For 18 films that contain aluminium, I ran PBEsol calculations in Quantum ESPRESSO 7.5 and collected the surface energy, mean nearest-neighbour distance and work function in the table below.

```
crystal	crystal structure	film	surface energy (J/m²)	mean nearest-neighbour distance (Å)	work function (eV)
SrAl2InSb(11-20)	P3m1	6.8 Å	0.55	2.88	3.7
AlSb(110)	zinc blende	6.5 Å	0.67	2.66	5.0
Sr2AlPd2(100)	Fdd2	10.2 Å	0.96	2.71	3.0
MgAl2(0001)	CdI2 type	14.3 Å	1.06	2.92	4.2
MnAl12(001)	Im-3	7.4 Å	1.29	2.59	4.0
Al2Pt(111)	antifluorite	10.2 Å	1.29	2.52	4.3
LiAl2Rh(110)	Heusler	12.7 Å	1.50	2.54	4.3
CrAl2FeGe2(001)	P-4m2	11.5 Å	1.54	2.52	4.5
Al2Ni(100)	C2/m	6.3 Å	1.60	2.49	4.5
AlPt(001)	P2_13	12.2 Å	1.66	2.55	4.6
Al6CuRu2(100)	C2/m	4.2 Å	1.68	2.57	3.7
NbAl3(100)	I4/mmm	3.8 Å	2.19	2.64	4.2
Al4Ni3Pt(100)	Cmmm	5.8 Å	2.29	2.42	4.2
Al2Ni9Ge(0001)	P-3m1	12.2 Å	2.29	2.46	5.0
Al2Ru(100)	I4/mmm	9.4 Å	2.73	2.55	4.4
Al2CoNi(001)	P2_1	9.1 Å	2.73	2.36	4.5
MgAlB4(100)	Immm	4.6 Å	2.80	1.91	4.7
AlN(110)	rock salt	4.3 Å	3.76	1.98	4.4
```

There is a tendency for the surface energy to be lower where the mean nearest-neighbour distance is larger. NbAl3(100) has a larger mean nearest-neighbour distance than Al2Pt(111) (2.64 Å vs. 2.52 Å), yet the surface energy of NbAl3(100) is higher: 2.19 J/m² vs. 1.29 J/m². Of all entries, MgAl2(0001) has the largest mean nearest-neighbour distance (2.92 Å), while the mean nearest-neighbour distance of MgAlB4(100) is smallest (1.91 Å).